Table of density of states near the Fermi level and surface energy for films with (110) faces

Using FLEUR with PBE, the density of states near the Fermi level and surface energy were computed for 7 films with (110) faces. The table below summarises the results.

| crystal | crystal structure | film | DOS within 0.2 eV of the Fermi level (states/eV per atom) | surface energy (J/m²) |
|---|---|---|---|---|
| LiAg(110) | CsCl type | 11.2 Å | 0.310 | 0.6 |
| LiMg2Ag(110) | Heusler | 11.8 Å | 0.482 | 0.8 |
| ZnCu(110) | CsCl type | 14.7 Å | 0.309 | 1.1 |
| LuInCu2(110) | Heusler | 9.3 Å | 0.527 | 1.2 |
| ScRu(110) | CsCl type | 11.3 Å | 0.854 | 1.8 |
| TiSi(110) | rock salt | 5.4 Å | 0.824 | 1.9 |
| CoPt(110) | P4/mmm | 7.6 Å | 1.497 | 2.2 |

No crystal in the table exceeded CoPt(110) in density of states near the Fermi level (1.497 states/eV per atom), and none fell below ZnCu(110) (0.309 states/eV per atom). On the whole, where the surface energy was higher, the density of states near the Fermi level was higher too. Compared with LiAg(110), ZnCu(110) had a higher surface energy, 1.1 J/m² against 0.6 J/m², and yet a lower density of states near the Fermi level, 0.309 states/eV per atom against 0.310 states/eV per atom, contrary to the tendency.